Sheets that contain tellurium compared by mean nearest-neighbour distance, band gap and interlayer binding energy

Each row gives one of 8 sheets that contain tellurium. The columns hold the mean nearest-neighbour distance, band gap and interlayer binding energy, as calculated with r2SCAN+D3(BJ) in VASP 6.6.1.

\begin{tabular}{lrrrr}
\hline
crystal & form & mean nearest-neighbour distance (Å) & band gap (eV) & binding energy of the two layers (J/m²) \\
\hline
Bi2Te2Se & parallel, Te over Te & 3.0184 & 0.8 & 0.3155 \\
Bi2TeSe2 & turned 180°, Se over Se & 2.9383 & 1.3 & 0.1723 \\
BiSbTe2S & parallel, Te over Sb & 2.9244 & 0.7 & 0.2952 \\
Sb2TeSe2 & turned 180°, Se over Te & 2.8702 & 0.8 & 0.3226 \\
HfTeSe & parallel, Se over Se & 2.7361 & 0.2 & 0.3214 \\
ZnSnTe2 & parallel, Te over a hollow & 2.7061 & 0.3 & 0.2610 \\
Ti2PTe2 & turned 180°, Te over P & 2.5920 & 0.0 & 0.4478 \\
Ga2TeSe & parallel, Te over a hollow & 2.4963 & 1.4 & 0.2517 \\
\hline
\end{tabular}

In this table, the interlayer binding energy tends to be lower where the band gap is larger. Sb2TeSe2 has a larger band gap than ZnSnTe2, at 0.8 eV against 0.3 eV. Yet its interlayer binding energy is higher, at 0.3226 J/m² against 0.2610 J/m². The highest interlayer binding energy here is 0.4478 J/m², for Ti2PTe2. The lowest is 0.1723 J/m², for Bi2TeSe2.